Results for single layers that contain selenium: ionisation energy and minimum direct gap

Below are 9 single layers that contain selenium, each with its ionisation energy and minimum direct gap as calculated with HSE06 in VASP. A relaxation with rev-vdW-DF2 precedes these calculations and supplies the crystal structures.

```
crystal,ionisation energy (eV),minimum direct gap (eV)
Sn2TeSe,4.2,0.738
Sb2Te2Se,5.4,1.158
Pb2TeSe,4.6,1.383
Sc2Ge2Se5,6.1,1.391
SnSe,4.6,1.487
Ge4SeS3,4.9,1.825
Ti2Tl2AsPSe10,6.2,1.834
WSe2,5.5,2.221
CdPSe3,6.3,2.653
```

Sn2TeSe marks the lower end of the minimum direct gap values with 0.738 eV, and CdPSe3 the upper end with 2.653 eV. A larger minimum direct gap tends to go with a higher ionisation energy in this table. Counter to this tendency, the ionisation energy of SnSe (4.6 eV) is lower than that of Sb2Te2Se (5.4 eV), even though the minimum direct gap of SnSe is larger (1.487 eV vs 1.158 eV). Averaged over the 3 crystals that contain tellurium, the minimum direct gap is 1.093 eV, compared with 1.902 eV for the rest.